# Calculated minimum direct gap and ionisation energy for a set of films with (010) faces

Below are 15 films with (010) faces with their minimum direct gap and ionisation energy. The values were calculated with PBE, using GPAW 26.7.0. The geometries come from a prior relaxation with PBEsol.

| crystal | crystal structure | film | minimum direct gap (eV) | ionisation energy (eV) |
|---|---|---|---|---|
| LiC(010) | Immm | 12.0 Å | 2.88 | 6.1 |
| Si2GeN4(010) | P2_1/m | 6.0 Å | 1.69 | 6.2 |
| V2SO4(010) | – | 12 Å, S at the surface | 1.27 | 6.6 |
| AlBN2(010) | Pmc2_1 | 5.0 Å | 1.97 | 5.2 |
| Al2GaInN4(010) | – | 12 Å, Ga at the surface | 1.56 | 5.5 |
| CdGeSnO4(010) | – | 10 Å, Ge at the surface | 2.13 | 5.9 |
| In3Sb2P(010) | Imm2 | 6.7 Å | 0.68 | 4.8 |
| Ta2O5(010) | – | 13 Å, O at the surface | 1.76 | 5.6 |
| GaInAsP(010) | Cm | 10.2 Å | 1.16 | 5.0 |
| MgSnO2(010) | P2_1/m | 5.3 Å | 1.53 | 4.4 |
| AlGa4InAs2P4(010) | Cm | 5.9 Å | 0.36 | 5.2 |
| ZrTiO4(010) | Pc | 9.9 Å | 3.55 | 7.6 |
| TaAlO4(010) | Pbcn | 11.3 Å | 3.25 | 7.1 |
| SrF2(010) | Pnma | 7.5 Å | 6.10 | 7.3 |
| YAl2InN4(010) | – | 12 Å, Y at the surface | 0.92 | 3.0 |

On the whole, the minimum direct gap is larger where the ionisation energy is higher. An exception is V2SO4(010): its ionisation energy is higher than that of AlBN2(010) (6.6 eV against 5.2 eV), yet its minimum direct gap is smaller (1.27 eV against 1.97 eV). Averaged over the 5 crystals that contain indium, the minimum direct gap is 0.94 eV, against 2.61 eV for the rest.